Data on electron affinity and ionisation energy for films with (110) faces

The table lists electron affinity and ionisation energy for 16 films with (110) faces, calculated with HSE06@PBE in GPAW. Lattice parameters and atomic positions come from an earlier relaxation with PBE.

```
crystal,crystal structure,film,electron affinity (eV),ionisation energy (eV)
NaC(110),I4_1/acd,12.0 Å,1.43,5.86
GaAs(110),zinc blende,18.3 Å,4.05,5.24
GaP(110),zinc blende,7.8 Å,3.86,5.82
AlP(110),zinc blende,13.6 Å,4.38,6.18
ZnTe(110),zinc blende,4.4 Å,2.81,5.93
CsI(110),rock salt,13.9 Å,1.50,5.79
CsTlICl(110),P4mm,14.1 Å,1.82,5.53
Na2Te(110),antifluorite,10.4 Å,2.39,5.19
MgO(110),zinc blende,6.5 Å,2.51,6.93
BN(110),zinc blende,16.7 Å,3.62,7.62
CsKF2(110),P4/mmm,8.8 Å,0.69,6.91
Li2BrCl(110),P4/mmm,5.3 Å,1.43,7.88
LiGaS2(110),I-42d,10.0 Å,3.26,7.08
InP(110),zinc blende,6.3 Å,4.29,5.62
K3GaP2(110),C2/c,21.8 Å,2.22,3.98
TaAlO4(110),I4_1md,9.2 Å,4.23,9.20
```

No clear relation between electron affinity and ionisation energy is seen in this table. Across the table, the ionisation energy ranges from 3.98 eV for K3GaP2(110) to 9.20 eV for TaAlO4(110). For the 4 entries that contain phosphorus, the mean ionisation energy is 5.40 eV, compared with 6.60 eV for all other entries.